Table of calculated mean nearest-neighbour distance and density for crystals that contain zirconium

Calculations with PBE+D3(BJ) in VASP were carried out for 14 crystals that contain zirconium. The table gives the resulting mean nearest-neighbour distance and density. Mean atomic masses are included for reference. They follow from the formula and are not outputs of the calculations.

| crystal | structure | mean nearest-neighbour distance (Å) | density (g/cm³) | mean atomic mass (u) |
|---|---|---|---|---|
| ZrTiBr3Cl3 | P31m | 2.51 | 3.7 | 60.6 |
| ZrS2 | P2_1/c | 2.54 | 4.4 | 51.8 |
| ZrCl | zinc blende | 2.48 | 4.5 | 63.3 |
| Zr3Se2S4 | P-3m1 | 2.60 | 4.6 | 62.2 |
| Zr4Te3S5 | Pm | 2.63 | 5.1 | 75.7 |
| Zr2WMoS8 | Pm | 2.44 | 5.2 | 59.9 |
| ZrTi3Te2Se6 | Pm | 2.59 | 5.9 | 80.3 |
| ZrHfP2I2 | Pm | 2.68 | 6.2 | 97.6 |
| ZrTeSe | P-3m1 | 2.75 | 6.2 | 99.3 |
| ZrTe2 | CdI2 type | 2.89 | 6.8 | 115.5 |
| ZrHfSnTe6 | P3m1 | 2.90 | 7.2 | 128.2 |
| ZrPtSe4 | P-3m1 | 2.60 | 7.5 | 100.4 |
| ZrHfPtSe6 | P3m1 | 2.62 | 7.5 | 104.3 |
| ZrGeTe | P4/nmm | 2.84 | 7.6 | 97.2 |

Crystals with a higher mean atomic mass tend to have a higher density as well, although the relation is not strict. The tendency does not hold for ZrTe2 and ZrGeTe: with 115.5 u the mean atomic mass of ZrTe2 is higher than the 97.2 u of ZrGeTe, while the density of ZrTe2, 6.8 g/cm³, is lower than that of ZrGeTe, 7.6 g/cm³. Although the atoms of ZrTe2 are heavier, it is the less dense of the two because they occupy more space, with a volume per atom of 28.36 Å³ against 21.12 Å³ for ZrGeTe. Another exception is found for ZrCl and Zr2WMoS8. Although ZrCl has the higher mean atomic mass, at 63.3 u against 59.9 u, its density of 4.5 g/cm³ is lower than the 5.2 g/cm³ obtained for Zr2WMoS8. The lower density of ZrCl compared with Zr2WMoS8, despite its heavier atoms, follows from its volume per atom of 23.40 Å³, which exceeds the 18.96 Å³ of Zr2WMoS8. Of the crystals in the table, ZrGeTe has the highest density at 7.6 g/cm³, and ZrTiBr3Cl3 the lowest at 3.7 g/cm³.